# Computed maximum shift of a host atom, outward shift of the neighbours and maximum gap near the Fermi level of nitrogen vacancies in crystals that contain nitrogen

The table lists the maximum shift of a host atom, outward shift of the neighbours and maximum gap near the Fermi level of 13 nitrogen vacancies in crystals that contain nitrogen, which we calculate with PBE in Quantum ESPRESSO 7.5.

| crystal | crystal structure | defect | max. shift of a host atom (Å) | mean outward shift of neighbours (Å) | max. gap near the Fermi level (eV) |
|---|---|---|---|---|---|
| Al5GaN6 | Cm | N vacancy (site 4 of 6), cell of 23 atoms | 0.1 | −0.061 | 1.92 |
| GaN | wurtzite | N vacancy, cell of 35 atoms | 0.1 | −0.049 | 2.07 |
| AlBN2 | R3m | N vacancy (site 1 of 4), cell of 31 atoms | 0.1 | −0.040 | 1.65 |
| Si3GeSn2N8 | Pm | N vacancy (site 2 of 8), cell of 27 atoms | 0.2 | −0.036 | 0.93 |
| LiPN2 | I-42d | N vacancy, cell of 31 atoms | 0.1 | −0.004 | 1.46 |
| Si3N4 | Fd-3m | N vacancy, cell of 27 atoms | 0.1 | 0.004 | 1.27 |
| ZrSi5N8 | I-4 | N vacancy (next to 3 Si), cell of 27 atoms | 0.2 | 0.009 | 1.14 |
| In2PN | R3m | N vacancy (site 2 of 2), cell of 31 atoms | 0.2 | 0.020 | 0.23 |
| YSc2N3 | C2/m | N vacancy (site 3 of 4), cell of 23 atoms | 0.1 | 0.056 | 0.31 |
| Sc3In2N5 | C2/m | N vacancy (next to 1 In and 5 Sc), cell of 29 atoms | 0.3 | 0.059 | 0.79 |
| Y2Sc2AlN5 | Cm | N vacancy (next to 1 Al), cell of 29 atoms | 0.1 | 0.059 | 0.33 |
| Zr3N4 | Fd-3m | N vacancy, cell of 27 atoms | 0.1 | 0.088 | 0.66 |
| Si2Ge3SnN8 | Pm | N vacancy (site 8 of 8), cell of 27 atoms | 0.2 | 0.090 | 1.16 |

The maximum gap near the Fermi level is largest for the N vacancy in GaN, at 2.07 eV, and smallest for the N vacancy in In2PN, at 0.23 eV. The maximum gap near the Fermi level and the outward shift of the neighbours tend to run in opposite directions: where the maximum gap near the Fermi level is larger, the outward shift of the neighbours is usually smaller. A case that does not fit is the comparison of the N vacancy in Si2Ge3SnN8 (maximum gap near the Fermi level 1.16 eV, outward shift of the neighbours 0.090 Å) with the N vacancy in In2PN (maximum gap near the Fermi level 0.23 eV, outward shift of the neighbours 0.020 Å), where the larger maximum gap near the Fermi level is accompanied by a larger outward shift of the neighbours.